This page collects calculated values of ionisation energy and band gap for 11 films that contain phosphorus. All calculations were carried out in CP2K with PBE. The geometries were taken from an earlier relaxation performed with LDA.

| crystal | crystal structure | film | ionisation energy (eV) | band gap (eV) |
|---|---|---|---|---|
| Ga3SbAsP(11-20) | P3m1 | 8.0 Å | 4.756 | 0.9 |
| In2SbP(110) | – | 9 Å, P at the surface | 4.862 | 0.6 |
| Ga2In2As3P(11-20) | R3m | 10.2 Å | 4.917 | 0.8 |
| Ga3SbP2(11-20) | P3m1 | 7.9 Å | 4.948 | 0.9 |
| RuP4(001) | P-1 | 11.6 Å | 5.039 | 0.2 |
| Ga2AsP(11-20) | R3m | 9.7 Å | 5.100 | 0.8 |
| Ga5AsP2N2(11-20) | R3m | 7.2 Å | 5.210 | 1.1 |
| Al2Ga3As2P3(11-20) | R3m | 7.8 Å | 5.414 | 1.2 |
| Ga3AsP2(11-20) | P3m1 | 3.9 Å | 5.491 | 1.7 |
| GaAlP2(11-20) | P3m1 | 5.7 Å | 5.821 | 1.2 |
| Al2AsP(11-20) | P3m1 | 3.9 Å | 6.000 | 2.1 |

Of all entries, Al2AsP(11-20) shows the highest ionisation energy (6.000 eV). At the other end stands Ga3SbAsP(11-20), with 4.756 eV. Taken as a whole, the entries with a larger band gap also show a higher ionisation energy in most cases. One departure concerns Ga3SbAsP(11-20) and RuP4(001). The band gap is 0.9 eV for Ga3SbAsP(11-20) and 0.2 eV for RuP4(001), while the ionisation energy is 4.756 eV and 5.039 eV respectively, so the ionisation energy of Ga3SbAsP(11-20) is lower despite the larger band gap. Likewise, Ga3SbP2(11-20) has a larger band gap than Ga2AsP(11-20) (0.9 eV and 0.8 eV, respectively), but a lower ionisation energy (4.948 eV and 5.100 eV).